Density of states near the Fermi level, elastic constant C33 and transverse speed of sound in a set of crystals of space group R-3m

For 12 crystals of space group R-3m, the density of states near the Fermi level, elastic constant C33 and transverse speed of sound were calculated with LDA using SIESTA 5.4.2. The results are collected in the following table.

```
crystal   DOS within 0.2 eV of the Fermi level (states/eV per atom)  C33 (GPa)  transverse speed of sound (km/s)
HgSnS2                                                          0.3        106                              1.36
Ag3Au2                                                          0.3        240                              1.54
InAuO2                                                          0.1        367                              1.80
Ga2TeS                                                          0.4         89                              2.04
AlAg                                                            0.3        228                              2.15
Ti3Pb2S2                                                        0.8        119                              2.26
CuPdO2                                                          0.8        579                              2.61
In2CN                                                           0.4        272                              3.15
SrSi2                                                           0.2        100                              3.44
Mg                                                              0.4         77                              3.48
BaZrN2                                                          0.2        364                              3.81
Sc2CN                                                           0.5        337                              5.02
```

The transverse speed of sound ranges from 1.36 km/s for HgSnS2 to 5.02 km/s for Sc2CN. Within this set, the transverse speed of sound shows no evident dependence on the density of states near the Fermi level. Averaged over the 3 crystals that contain nitrogen, the transverse speed of sound is 3.99 km/s. The average for the other crystals is 2.30 km/s.